Calculated elastic constant C33, Grüneisen parameter, basal-plane thermal expansion coefficient at 300 K and estimated Vickers hardness of crystals of space group R3m

Below, the elastic constant C33, Grüneisen parameter, basal-plane thermal expansion coefficient at 300 K and estimated Vickers hardness are listed for 8 crystals of space group R3m. These values were obtained from calculations with PET-OMAD-S in UPET.

| crystal | C33 (GPa) | Grüneisen parameter at 300 K | basal-plane thermal expansion coefficient at 300 K (×10⁻⁶/K) | estimated Vickers hardness (GPa) |
|---|---|---|---|---|
| Si7Ge | 167.03 | 0.392 | 2.8 | 7 |
| Al2SbAs | 112.20 | 0.443 | 4.2 | 5 |
| AlBSb2 | 161.51 | 0.462 | -4.3 | 5 |
| In2SbAs | 85.94 | 0.470 | 3.9 | 3 |
| Si3Sn | 131.51 | 0.544 | 3.0 | 5 |
| GaInAs2 | 113.89 | 0.586 | 2.9 | 4 |
| Al3BAs4 | 165.87 | 0.587 | 5.9 | 6 |
| AlGa3Sb4 | 96.78 | 0.728 | 7.3 | 4 |

Of all crystals listed, Si7Ge has the highest estimated Vickers hardness, at 7 GPa, and In2SbAs the lowest, at 3 GPa. The estimated Vickers hardness and the elastic constant C33 broadly rise together: the crystals with a higher estimated Vickers hardness mostly have a higher elastic constant C33.

This does not hold for Al2SbAs and GaInAs2. The estimated Vickers hardness of Al2SbAs is higher (5 GPa against 4 GPa), but its elastic constant C33 is lower, at 112.20 GPa against 113.89 GPa. The 4 crystals that contain antimony have a mean estimated Vickers hardness of 4 GPa, and the others one of 6 GPa.